**Crystals of space group I4mm: mean nearest-neighbour distance and density**

Using SevenNet-l3i5 in SevenNet, mean nearest-neighbour distance and density were calculated for 12 crystals of space group I4mm, and the table gives the results. The mean atomic mass is not a result of the calculations but follows directly from the formula.

| crystal | mean nearest-neighbour distance (Å) | mean atomic mass (u) | density (g/cm³) |
|---|---|---|---|
| KScIrO4 | 2.0194 | 49 | 6.191 |
| TaVO5 | 1.8324 | 45 | 4.194 |
| ReWMo2O12 | 1.8440 | 47 | 5.458 |
| BaCdPbO4 | 2.1874 | 74 | 7.237 |
| CrWN2 | 2.0095 | 66 | 10.065 |
| TaVSe5 | 2.3957 | 90 | 3.747 |
| Sr3ZrHfO7 | 2.2073 | 54 | 5.860 |
| HfTa3NbC5 | 2.2335 | 87 | 12.568 |
| Ba3NbAlO7 | 2.1605 | 54 | 5.821 |
| TaVS5 | 2.2226 | 56 | 2.920 |
| MnGe4Te3Se2 | 2.7792 | 89 | 5.836 |
| Zr2NbCN2 | 2.2374 | 53 | 7.191 |

The mean atomic mass and the mean nearest-neighbour distance tend to rise together: a crystal whose mean atomic mass is higher usually has a larger mean nearest-neighbour distance. Compare BaCdPbO4 with Zr2NbCN2: BaCdPbO4 has the higher mean atomic mass, 74 u against 53 u, and still its mean nearest-neighbour distance (2.1874 Å) is smaller than that of Zr2NbCN2 (2.2374 Å). MnGe4Te3Se2 shows the largest mean nearest-neighbour distance here (2.7792 Å), TaVO5 the smallest (1.8324 Å).